## Minimum direct gap and mean nearest-neighbour distance of crystals of space group R3m

The table below lists the minimum direct gap and mean nearest-neighbour distance of 8 crystals of space group R3m. I calculate all values with optPBE-vdW in VASP 6.6.1.

| crystal | minimum direct gap (eV) | mean nearest-neighbour distance (Å) |
|---|---|---|
| CSO | 4.769 | 1.31 |
| KNbO3 | 3.247 | 2.08 |
| ZnS | 1.990 | 2.37 |
| ZnAlPSe | 1.917 | 2.40 |
| MoSe2 | 1.390 | 2.56 |
| ScGe2BiTe5 | 0.559 | 2.93 |
| Sb2TeSe2 | 0.416 | 2.96 |
| ZnInPTe | 0.245 | 2.51 |

CSO has the smallest mean nearest-neighbour distance, 1.31 Å, and Sb2TeSe2 the largest, 2.96 Å. As a rule, though not a strict one, a crystal with a larger mean nearest-neighbour distance has a smaller minimum direct gap. Against this tendency, ScGe2BiTe5 has a larger mean nearest-neighbour distance than ZnInPTe (2.93 Å against 2.51 Å) and yet a larger minimum direct gap (0.559 eV against 0.245 eV).

The calculations do not tell us whether every one of these crystals can be made, and some are known only on paper.